# The Poisson's ratio, maximum zone-centre phonon frequency without LO shift and density of crystals of two elements from calculation

The Poisson's ratio, maximum zone-centre phonon frequency without LO shift and density reported here for 10 crystals of two elements are calculated values. I obtained them with PBE, as implemented in SIESTA, and list them in the table.

<table>
<tr><th>crystal</th><th>structure</th><th>Poisson's ratio</th><th>max. phonon at Γ, no LO shift (cm⁻¹)</th><th>density (g/cm³)</th></tr>
<tr><td>LaBi</td><td>rock salt</td><td>0.2713</td><td>102.69</td><td>7.812</td></tr>
<tr><td>ZrHf</td><td>R-3m</td><td>0.3338</td><td>120.94</td><td>9.774</td></tr>
<tr><td>LuIn3</td><td>Cu3Au type</td><td>0.3145</td><td>135.00</td><td>8.773</td></tr>
<tr><td>LaIn3</td><td>Cu3Au type</td><td>0.2686</td><td>138.02</td><td>7.240</td></tr>
<tr><td>NiAg3</td><td>Cu3Au type</td><td>0.3832</td><td>189.02</td><td>9.837</td></tr>
<tr><td>TaNb</td><td>CsCl type</td><td>0.3790</td><td>191.86</td><td>12.450</td></tr>
<tr><td>SiGe</td><td>zinc blende</td><td>0.1954</td><td>402.25</td><td>3.737</td></tr>
<tr><td>ZrN</td><td>rock salt</td><td>0.2526</td><td>477.89</td><td>7.161</td></tr>
<tr><td>AlN</td><td>zinc blende</td><td>0.2444</td><td>648.36</td><td>3.178</td></tr>
<tr><td>WO3</td><td>P4/nmm</td><td>0.2583</td><td>1020.25</td><td>6.757</td></tr>
</table>

Of the crystals in the table, NiAg3 has the highest Poisson's ratio, 0.3832, and SiGe has the lowest, 0.1954. On the whole, the density rises with the Poisson's ratio: where the Poisson's ratio is higher, the density is mostly higher too. I find a departure from this tendency in NiAg3 and TaNb. The Poisson's ratio is 0.3832 for NiAg3 and 0.3790 for TaNb, so it is higher for NiAg3, yet the density of NiAg3, 9.837 g/cm³, is lower than the 12.450 g/cm³ of TaNb.

PBE usually gives volumes slightly larger than measured, and hence densities that are slightly too low.